Crystals that contain hafnium: formation energy, density and volume per atom

We calculated formation energy, density and volume per atom for 12 crystals that contain hafnium. The method was SevenNet-l3i5. The program was SevenNet. The results are listed below. The mean atomic mass is derived from the formula, not from the calculations.

| crystal | structure | mean atomic mass (u) | formation energy (eV/atom) | density (g/cm³) | volume per atom (Å³) |
|---|---|---|---|---|---|
| Hf4Ni7Ge6 | Im-3m | 91.80 | −0.650 | 10.79 | 14.13 |
| HfNbCN | P3m1 | 74.35 | −1.105 | 10.52 | 11.74 |
| HfTaNiSi2 | I-4m2 | 94.86 | −0.477 | 9.95 | 15.84 |
| HfV2 | cubic Laves | 93.46 | 0.026 | 9.51 | 16.31 |
| ZrHf3O8 | P1 | 62.89 | −3.502 | 8.83 | 11.83 |
| ZrHfTi2N4 | I4/mmm | 52.68 | −1.712 | 8.01 | 10.93 |
| KLaHf2O6 | Fm-3m | 63.10 | −3.210 | 7.44 | 14.09 |
| MgHfIn2O6 | P-6m2 | 52.84 | −2.184 | 6.70 | 13.09 |
| LiHf2AlO6 | Pmm2 | 48.69 | −2.901 | 6.27 | 12.90 |
| Sr2HfTiO6 | P4mm | 49.76 | −3.248 | 6.17 | 13.38 |
| ZrHfSi2O8 | I-4m2 | 37.82 | −3.139 | 5.63 | 11.15 |
| HfSiO4 | Pmma | 45.10 | −3.017 | 3.25 | 23.07 |

Crystals with a higher mean atomic mass mostly have a higher density as well. HfTaNiSi2 and Hf4Ni7Ge6 run against this tendency. The mean atomic mass of HfTaNiSi2 is higher, at 94.86 u against 91.80 u. Yet its density is lower, at 9.95 g/cm³ against 10.79 g/cm³. Density equals mean atomic mass over volume per atom. The atoms of HfTaNiSi2 are heavier than those of Hf4Ni7Ge6. They also take up more room, at 15.84 Å³ against 14.13 Å³. The volume wins, so HfTaNiSi2 is the less dense crystal. The mean density is 6.33 g/cm³ for the 7 crystals that contain oxygen. For the remaining crystals it is 9.76 g/cm³.